For 13 crystals of two elements we calculated the density and Fermi velocity with rSCAN in GPAW 26.7.0, and the results are gathered in the table below.

\begin{tabular}{lrrr}
\hline
crystal & structure & density (g/cm³) & mean Fermi velocity (×10⁵ m/s) \\
\hline
NbRh & P4/mmm & 10.389 & 6.27 \\
AlRu & WC type & 7.673 & 7.10 \\
ZrH2 & fluorite & 5.648 & 2.67 \\
PtSn2 & fluorite & 10.529 & 9.38 \\
AlPd & CsCl type & 7.772 & 10.47 \\
ZrCu & CsCl type & 7.475 & 2.98 \\
TaCu2 & P6/mmm & 12.599 & 5.44 \\
HfS & NiAs type & 10.326 & 5.16 \\
AlW & WC type & 11.354 & 6.64 \\
Al2Au & antifluorite & 7.650 & 11.34 \\
ZrRu & CsCl type & 9.260 & 7.14 \\
Cu2Ru & CdI2 type & 10.174 & 4.49 \\
TiN & rock salt & 5.417 & 7.28 \\
\hline
\end{tabular}

Of all the crystals in the table, TaCu2 has the highest density at 12.599 g/cm³, while TiN has the lowest at 5.417 g/cm³. We could not find any clear connection between the Fermi velocity and the density in these crystals. Although the Fermi velocity of ZrRu (7.14 ×10⁵ m/s) is almost equal to that of TiN (7.28 ×10⁵ m/s), the two crystals differ markedly in density: 9.260 g/cm³ against 5.417 g/cm³. For the 3 crystals that contain zirconium, the density averages 7.461 g/cm³, whereas the other crystals come to 9.388 g/cm³ on average.